The following table gives lattice parameter c and mean nearest-neighbour distance for 14 crystals of the NiAs type, as calculated by VASP 6.6.1 at the MS2 level.

\begin{tabular}{lrr}
\hline
crystal & c (Å) & mean nearest-neighbour distance (Å) \\
\hline
BiSb & 7.740 & 3.159 \\
MgTe & 6.796 & 2.958 \\
NbS & 6.698 & 2.531 \\
InP & 6.499 & 2.748 \\
NbP & 6.396 & 2.543 \\
TiAs & 6.066 & 2.588 \\
SiGe & 5.805 & 2.602 \\
PdBi & 5.653 & 2.829 \\
NbN & 5.604 & 2.222 \\
ZrN & 5.471 & 2.289 \\
PtBi & 5.462 & 2.797 \\
NbC & 5.360 & 2.247 \\
BP & 5.015 & 2.159 \\
NiAs & 4.964 & 2.408 \\
\hline
\end{tabular}

In most cases, the larger the mean nearest-neighbour distance, the larger the lattice parameter c. One exception: mean nearest-neighbour distance is 2.829 Å for PdBi and 2.531 Å for NbS, while lattice parameter c is 5.653 Å for PdBi and 6.698 Å for NbS, so the lattice parameter c of PdBi is smaller despite its larger mean nearest-neighbour distance. Among the crystals listed, mean nearest-neighbour distance is largest for BiSb and smallest for BP, with 3.159 Å and 2.159 Å respectively.